For 13 crystals of space group I-4, density and band gap were computed with PBE, using Quantum ESPRESSO, and are collected below. With PBE, calculated band gaps tend to come out smaller than measured values. Densities here are likely slightly too low, since PBE usually gives volumes slightly larger than measured.

```
crystal,density (g/cm³),band gap (eV)
Pd16SbPI2,10.2,0.00
Si5Ge2C,3.4,0.26
Hg2GeSe4,6.6,0.39
Ag2GePbSe4,5.7,0.51
Li2ZnSnS4,3.1,2.11
LuV2BiO8,7.0,2.42
TiSi4GeN8,3.9,2.59
CaHfTiPbO6,7.4,2.62
Al2CdS4,3.0,2.69
ScTi2TaO8,5.9,2.89
Sc2TaNbO8,6.1,3.40
TiSiO4,1.9,4.08
ZrHfSi2O8,6.3,4.28
```

Plotted against each other, density and band gap scatter without a clear trend in this set. Among the 4 crystals that contain silicon, the mean density comes to 3.9 g/cm³, while the others have a mean of 6.1 g/cm³.